Calculated density, volume per atom and formation energy for crystals of space group P3m1 that contain nitrogen

For 9 crystals of space group P3m1 that contain nitrogen, the density, volume per atom and formation energy were calculated with PBE using VASP 6.6.1, and the results are collected in the table below. Note the mean atomic mass column: it comes straight from the formula rather than from the calculations.

```
crystal,density (g/cm³),volume per atom (Å³),mean atomic mass (u),formation energy (eV/atom)
HfWN,15.135,13.763,125.4,-0.6731
Hf8Al2C3N3,11.412,14.187,97.5,-1.1810
Ta3NbN4,10.903,13.170,86.5,-0.7779
HfVN2,10.369,10.307,64.4,-1.3279
ZrNb2Mo3N6,8.396,10.695,54.1,-0.6619
Al2Mo2CN3,6.382,9.754,37.5,-0.2718
B3As2N,4.779,11.368,32.7,0.2110
ScAl2GaN4,3.922,11.890,28.1,-1.1710
AlIn2B5N8,5.027,8.726,26.4,-0.2704
```

The volume per atom and the mean atomic mass broadly move together. A crystal with a larger volume per atom will usually have a higher mean atomic mass, though not always. ScAl2GaN4 and HfVN2 go against this tendency. The volume per atom is larger for ScAl2GaN4 (11.890 Å³) than for HfVN2 (10.307 Å³), whereas the mean atomic mass of ScAl2GaN4, 28.1 u, is lower than that of HfVN2, 64.4 u. The 3 crystals that contain hafnium have a mean volume per atom of 12.752 Å³, compared with 10.934 Å³ for the others. Bear in mind that volumes from PBE are typically a little too large, which makes the densities slightly too low.